## Calculated maximum zone-centre phonon frequency without LO shift and Debye temperature of crystals that contain barium

The table below lists the maximum zone-centre phonon frequency without LO shift and Debye temperature of 7 crystals that contain barium, calculated with PET-MAD-S 1.6 in UPET 0.3.1.

```
crystal     structure  max. phonon at Γ, no LO shift (cm⁻¹)  elastic Debye temperature (K)
BaBi2          P6/mmm                                    83                         108.13
BaPtPb          P2_13                                   148                         115.72
Ba2SnS4          Ama2                                   344                         206.92
Ba2AuPtAs2      P-6m2                                   152                         208.30
Ba2MgWSe6       Fm-3m                                   270                         228.30
Ba2ZnAsN       P2_1/m                                   557                         241.90
BaSrF4         P4/mmm                                   339                         334.31
```

Ba2ZnAsN has the highest maximum zone-centre phonon frequency without LO shift, 557 cm⁻¹, and BaBi2 the lowest, 83 cm⁻¹. Crystals with a higher Debye temperature mostly have a higher maximum zone-centre phonon frequency without LO shift as well. An exception is Ba2MgWSe6: its Debye temperature is higher than that of Ba2SnS4 (228.30 K against 206.92 K), yet its maximum zone-centre phonon frequency without LO shift is lower (270 cm⁻¹ against 344 cm⁻¹). Ba2SnS4 and Ba2AuPtAs2 have nearly the same Debye temperature (206.92 K and 208.30 K), but their maximum zone-centre phonon frequency without LO shift differs clearly: 344 cm⁻¹ against 152 cm⁻¹. Keep in mind that such calculations cannot show whether every one of these crystals can be made, and some are known only on paper.